Films that contain palladium: work function and density of states near the Fermi level

Below are 7 films that contain palladium. The work function and density of states near the Fermi level shown for them are PBE results from VASP. The structures were relaxed beforehand. That was done with LDA.

```
crystal          crystal structure                    film  work function (eV)  DOS within 0.2 eV of the Fermi level (states/eV per atom)
MnPdGe(10-10)                P-62m                  10.0 Å               4.458                                                       0.47
Pd2Pt4Ge3(010)                Amm2                  17.4 Å               4.960                                                       0.27
NiPd(11-20)                   R-3m                   7.9 Å               4.674                                                       1.55
Ni4PdSi2Ge(100)                  –  9 Å, Pd at the surface               4.780                                                       0.49
Ag2PdSn(100)                  Pmmn                   4.6 Å               4.295                                                       0.54
NiPdGe2(010)                Pmc2_1                  17.8 Å               4.263                                                       0.40
ZnPd(11-20)                   R-3m                   7.1 Å               4.358                                                       0.33
```

Does the density of states near the Fermi level follow the work function? In this table, not in any clear way. Pd2Pt4Ge3(010) has the largest work function here, 4.960 eV. NiPdGe2(010) has the smallest, 4.263 eV.